In this example we consider 11 films that contain magnesium. For each of them the band gap, electron affinity and ionisation energy were calculated at the WC level using GPAW 26.7.0, and the results are collected in the following table. Before these calculations were made, the structures were relaxed with r2SCAN.

| crystal | crystal structure | film | band gap (eV) | electron affinity (eV) | ionisation energy (eV) |
|---|---|---|---|---|---|
| MgS(10-10) | wurtzite | 7.0 Å | 3.2 | 3.305 | 6.54 |
| MgZn2Te3(100) | Imm2 | 4.4 Å | 2.8 | 2.816 | 5.59 |
| MgZnSeS(11-20) | R3m | 6.0 Å | 2.5 | 3.475 | 5.99 |
| MgBeHgS3(11-20) | P3m1 | 7.7 Å | 1.9 | 3.949 | 5.86 |
| MgZnO2(010) | Pmc2_1 | 16.8 Å | 1.7 | 3.389 | 5.05 |
| MgHg2Te3(100) | I-4m2 | 4.6 Å | 1.6 | 3.633 | 5.26 |
| MgHgTeSe(11-20) | R3m | 6.7 Å | 1.4 | 3.917 | 5.35 |
| MgHg2S3(11-20) | P3m1 | 8.2 Å | 1.4 | 4.543 | 5.90 |
| MgS2(11-20) | R-3m | 9.8 Å | 1.0 | 3.934 | 4.96 |
| Mg2Ge(111) | antifluorite | 14.7 Å | 0.3 | 2.881 | 3.21 |
| MgPbSe2(11-20) | R-3m | 6.1 Å | 0.2 | 4.259 | 4.44 |

- When we compare band gap and ionisation energy, we find that the two tend to rise together: a larger band gap mostly goes with a higher ionisation energy.
- The trend does not hold for MgZnO2(010) and MgHg2S3(11-20). Although the band gap of MgZnO2(010) is larger (1.7 eV compared with 1.4 eV), its ionisation energy of 5.05 eV is lower than the 5.90 eV of MgHg2S3(11-20).
- The 3 crystals that contain zinc have a mean band gap of 2.3 eV, while the others have a mean of 1.4 eV.